## The mean nearest-neighbour distance and formation energy of crystals of space group P-4

Calculated with r2SCAN in VASP 6.6.1, the mean nearest-neighbour distance and formation energy of 9 crystals of space group P-4 are set out below.

| crystal | mean nearest-neighbour distance (Å) | formation energy (eV/atom) |
|---|---|---|
| CdPbAsP | 2.619 | -0.0237 |
| ZnSnSbAs | 2.582 | -0.1610 |
| MgGeSbAs | 2.569 | -0.2299 |
| ZnSnAsP | 2.447 | -0.2627 |
| TlCuSeS | 2.407 | -0.3128 |
| AlCuTeS | 2.406 | -0.6478 |
| InCuSeS | 2.391 | -0.5997 |
| Ti3Si5C8 | 1.919 | -0.2288 |
| V2WMoO10 | 1.730 | -2.3788 |

- The formation energies and mean nearest-neighbour distances broadly rise together: crystals with a higher formation energy mostly show a larger mean nearest-neighbour distance.
- One departure from the tendency involves Ti3Si5C8 and TlCuSeS. Although Ti3Si5C8 has the higher formation energy of the two, at -0.2288 eV/atom against -0.3128 eV/atom, its mean nearest-neighbour distance of 1.919 Å is smaller than the 2.407 Å of TlCuSeS.
- MgGeSbAs and Ti3Si5C8 have nearly the same formation energy (-0.2299 eV/atom and -0.2288 eV/atom) but clearly different mean nearest-neighbour distances (2.569 Å and 1.919 Å).
- Taking the 4 crystals that contain arsenic separately gives a mean formation energy of -0.1693 eV/atom, while the remaining crystals average -0.8336 eV/atom.